## Calculated density and lattice parameter a of crystals of space group Pm that contain molybdenum

The density and lattice parameter a of 13 crystals of space group Pm that contain molybdenum appear in the table that follows. They come from calculations with PBEsol, carried out in Quantum ESPRESSO 7.5.

<table>
<tr><th>crystal</th><th>density (g/cm³)</th><th>a (Å)</th></tr>
<tr><td>W2Mo2Si5Ge3</td><td>9.2</td><td>4.5849</td></tr>
<tr><td>Ta2WMoCN</td><td>14.5</td><td>4.7170</td></tr>
<tr><td>TiRuWMoO8</td><td>7.2</td><td>4.7675</td></tr>
<tr><td>HfTiMo2Si4</td><td>7.4</td><td>4.8852</td></tr>
<tr><td>NbMoCN</td><td>8.6</td><td>5.1529</td></tr>
<tr><td>TiMoCN</td><td>7.2</td><td>5.2139</td></tr>
<tr><td>NbMo3Si3Ge</td><td>7.4</td><td>5.3573</td></tr>
<tr><td>NbPt4MoSi6</td><td>10.7</td><td>5.4668</td></tr>
<tr><td>Mo4SiGe7</td><td>8.4</td><td>6.2789</td></tr>
<tr><td>TiMo3Ge8</td><td>8.1</td><td>6.3692</td></tr>
<tr><td>TiWMo2Ge8</td><td>8.9</td><td>6.3754</td></tr>
<tr><td>HfMoO5</td><td>6.6</td><td>6.4607</td></tr>
<tr><td>Pt3Ir5WMo7</td><td>17.0</td><td>6.5608</td></tr>
</table>

No clear tendency links the densities to the lattice parameters a of these crystals. Splitting the table, the mean density is 11.4 g/cm³ for the 5 crystals that contain tungsten and 8.1 g/cm³ for the remaining ones. Looking down the density column, the values run from 6.6 g/cm³ for HfMoO5 up to 17.0 g/cm³ for Pt3Ir5WMo7.